**Crystals that contain germanium: calculated volume per atom and Fermi velocity**

For 8 crystals that contain germanium, the volume per atom and Fermi velocity were calculated in VASP 6.6.1 at the PBEsol level and are listed below.

| crystal | structure | volume per atom (Å³) | mean Fermi velocity (×10⁵ m/s) |
|---|---|---|---|
| Cr3Ge | Cmmm | 12.0 | 3.136 |
| CoGe | NiAs type | 13.2 | 4.954 |
| CoSiGe | half-Heusler | 13.5 | 6.583 |
| NiGeS2 | P-3m1 | 15.3 | 4.708 |
| PdPtGe2 | P4mm | 15.6 | 9.437 |
| NiGe | zinc blende | 18.0 | 7.859 |
| MgCdGe | I-4m2 | 22.2 | 8.620 |
| GeSnPb2 | P3m1 | 32.4 | 7.509 |

Where volume per atom is larger, Fermi velocity is usually higher too. One exception: GeSnPb2 has the larger volume per atom (32.4 Å³ against 15.6 Å³ for PdPtGe2), yet its Fermi velocity (7.509 ×10⁵ m/s) is lower than that of PdPtGe2 (9.437 ×10⁵ m/s). For NiGeS2 and PdPtGe2, volume per atom is almost identical at 15.3 Å³ and 15.6 Å³, whereas Fermi velocity differs clearly, at 4.708 ×10⁵ m/s and 9.437 ×10⁵ m/s. Volume per atom ranges from 12.0 Å³ for Cr3Ge up to 32.4 Å³ for GeSnPb2.